# Calculated values of Poisson's ratio, Debye temperature and Young's modulus for crystals that contain tin

The table below lists the Poisson's ratio, Debye temperature and Young's modulus of 16 crystals that contain tin. All values were calculated with PET-OMAD-S in UPET.

```
crystal	structure	Poisson's ratio	elastic Debye temperature (K)	Young's modulus (GPa)
GeSn2Pb2	Imm2	0.330	147.52	38.3
AgAuSn	I4/mmm	0.394	165.85	58.7
Lu2Au2GeSn	P3m1	0.317	211.58	99.8
YPd2Sn	Heusler	0.391	216.08	75.4
Zn2Sn2TeSe3	P4/mmm	0.311	232.21	67.7
SiGeSn2	C2/m	0.309	236.30	61.3
SrMg2InSn	I4mm	0.258	241.81	54.9
SiSn	Imm2	0.306	255.84	61.7
GeSnS2	P4/mmm	0.319	285.97	74.1
Si5Sn3	P-43m	0.291	311.85	80.0
Zr4AlSn	P-6m2	0.292	329.90	131.1
AlSnBrN2	I-4m2	0.281	443.38	154.5
Sc3SnB	Pm-3m	0.180	475.10	161.6
BaSnO3	cubic perovskite	0.233	495.88	233.2
Si10SnC	C222	0.257	527.59	137.0
SiGe3Sn2N8	Cm	0.226	691.42	346.9
```

Of all crystals in the table, AgAuSn has the highest Poisson's ratio, at 0.394. The lowest Poisson's ratio belongs to Sc3SnB, at 0.180. As a rule, a higher Debye temperature goes with a lower Poisson's ratio, though the rule need not hold for every pair. Compare GeSnS2 with SiGeSn2. The Debye temperature is 285.97 K for GeSnS2 and 236.30 K for SiGeSn2. The Poisson's ratio, however, is 0.319 for GeSnS2 and 0.309 for SiGeSn2, so it is higher for GeSnS2.